### Films with (100) faces: calculated minimum direct gap, electron affinity, ionisation energy and mean nearest-neighbour distance

This table contains 14 films with (100) faces. Their minimum direct gap, electron affinity, ionisation energy and mean nearest-neighbour distance were computed in VASP 6.6.1 with PBE.

| crystal | crystal structure | film | minimum direct gap (eV) | electron affinity (eV) | ionisation energy (eV) | mean nearest-neighbour distance (Å) |
|---|---|---|---|---|---|---|
| KMgSb(100) | P4/nmm | 19.4 Å | 1.0 | 2.620 | 3.640 | 3.12 |
| Te5Se(100) | C2 | 17.5 Å | 0.6 | 4.665 | 5.004 | 2.76 |
| BaClF(100) | P4/nmm | 6.6 Å | 4.8 | 1.247 | 6.005 | 2.75 |
| CaMg2Sn2S5(100) | I4/mmm | 8.0 Å | 1.5 | 3.243 | 4.680 | 2.59 |
| Ga5Sb2As2P(100) | Imm2 | 8.3 Å | 1.0 | 3.888 | 4.826 | 2.48 |
| KLaPdO3(100) | C2/m | 19.6 Å | 0.7 | 2.598 | 2.898 | 2.23 |
| AlGa2As2N(100) | I-4m2 | 3.8 Å | 0.4 | 4.447 | 4.857 | 2.17 |
| Cd2Sn3O8(100) | C2/m | 10.6 Å | 1.5 | 4.834 | 6.348 | 2.10 |
| Na2TeO3(100) | Pma2 | 10.6 Å | 3.1 | 1.419 | 4.149 | 2.07 |
| Al2GaAsN2(100) | P2_1 | 10.3 Å | 1.8 | 3.912 | 5.370 | 1.99 |
| HfO2(100) | I4_1/amd | 6.0 Å | 4.2 | 2.461 | 6.448 | 1.99 |
| Zr3Ti2O10(100) | – | 9 Å, Ti at the surface | 1.7 | 4.357 | 6.005 | 1.98 |
| TiO2(100) | rutile | 7.0 Å | 2.0 | 5.724 | 7.761 | 1.88 |
| SiO2(100) | Pna2_1 | 10.3 Å | 2.2 | 4.732 | 6.960 | 1.59 |

A tendency is seen for the mean nearest-neighbour distance to fall as the ionisation energy rises: a higher ionisation energy mostly goes with a smaller mean nearest-neighbour distance. An exception is found in BaClF(100) and Na2TeO3(100): the ionisation energy of BaClF(100) is higher (6.005 eV against 4.149 eV), yet its mean nearest-neighbour distance is larger (2.75 Å against 2.07 Å). Of all entries, KMgSb(100) has the largest mean nearest-neighbour distance, at 3.12 Å, while SiO2(100) has the smallest, at 1.59 Å.